# Ionisation energy and mean nearest-neighbour distance across films that contain indium

We calculated the ionisation energy and mean nearest-neighbour distance of 7 films that contain indium with HSE06, using VASP 6.6.1, and collect the values below.

| crystal | crystal structure | film | ionisation energy (eV) | mean nearest-neighbour distance (Å) |
|---|---|---|---|---|
| LiInSi2O6(001) | C2/c | 10.1 Å | 7.17 | 1.6795 |
| InAlN2(010) | Pna2_1 | 6.6 Å | 6.17 | 1.8897 |
| In2O3(0001) | R-3c | 9.7 Å | 7.08 | 2.0728 |
| AlInP2(110) | I-42d | 4.0 Å | 6.24 | 2.3434 |
| Ga2In3P5(100) | I-4m2 | 4.0 Å | 5.76 | 2.3894 |
| AlInAs2(11-20) | P3m1 | 8.3 Å | 5.72 | 2.4815 |
| ZnInAgTe3(010) | Cm | 8.9 Å | 5.62 | 2.6768 |

The ionisation energy is highest for LiInSi2O6(001) at 7.17 eV and lowest for ZnInAgTe3(010) at 5.62 eV. Crystals with a higher ionisation energy mostly have a smaller mean nearest-neighbour distance. An exception appears between In2O3(0001) (ionisation energy 7.08 eV, mean nearest-neighbour distance 2.0728 Å) and InAlN2(010) (ionisation energy 6.17 eV, mean nearest-neighbour distance 1.8897 Å). The ionisation energy is higher for In2O3(0001), but its mean nearest-neighbour distance is larger.